## Maximum atomic spin moment and maximum gap near the Fermi level of point defects in crystals that contain fluorine

This screening covered 9 point defects in crystals that contain fluorine. Their maximum atomic spin moment and maximum gap near the Fermi level were computed with LDA in CP2K and are collected in the table. The atomic positions and cell shapes had already been relaxed with r2SCAN, not with the method used for these calculations.

\begin{tabular}{lrrrr}
\hline
crystal & crystal structure & defect & max. spin moment of an atom (μB) & max. gap near the Fermi level (eV) \\
\hline
K2NaAlF6 & Fm-3m & K vacancy, cell of 39 atoms & 0.0 & 7.1 \\
AlF3 & R-3c & F vacancy, cell of 31 atoms & 0.5 & 5.1 \\
NaBiF4 & R-3m & Cd-doped, cell of 24 atoms & 0.1 & 4.4 \\
PbF2 & Pnma & F vacancy (3-fold site), cell of 23 atoms & 0.5 & 2.7 \\
PbClF & P4/nmm & Se-doped, cell of 24 atoms & 0.8 & 2.1 \\
NaIO2F2 & Cmcm & Hg-doped, cell of 24 atoms & 0.7 & 2.1 \\
AgHF2 & R-3m & Ag vacancy, cell of 31 atoms & 0.2 & 1.3 \\
MoBiF6 & R-3 & Bi-on-Mo antisite, cell of 32 atoms & 2.9 & 1.2 \\
CaCrF4 & I4/mcm & F vacancy, cell of 23 atoms & 4.6 & 0.5 \\
\hline
\end{tabular}

The F vacancy in CaCrF4 and the K vacancy in K2NaAlF6 mark the lower and upper limits of the maximum gap near the Fermi level, with 0.5 eV and 7.1 eV respectively. Crystals with a larger maximum atomic spin moment tend to have a smaller maximum gap near the Fermi level, though not without exceptions. The trend has exceptions. The F vacancy in AlF3 has a larger maximum atomic spin moment than the Ag vacancy in AgHF2 (0.5 μB against 0.2 μB), yet its maximum gap near the Fermi level, 5.1 eV, is larger than that of the Ag vacancy in AgHF2, 1.3 eV. For the other crystals the mean maximum gap near the Fermi level is 2.1 eV, whereas the 3 crystals that contain sodium average 4.5 eV.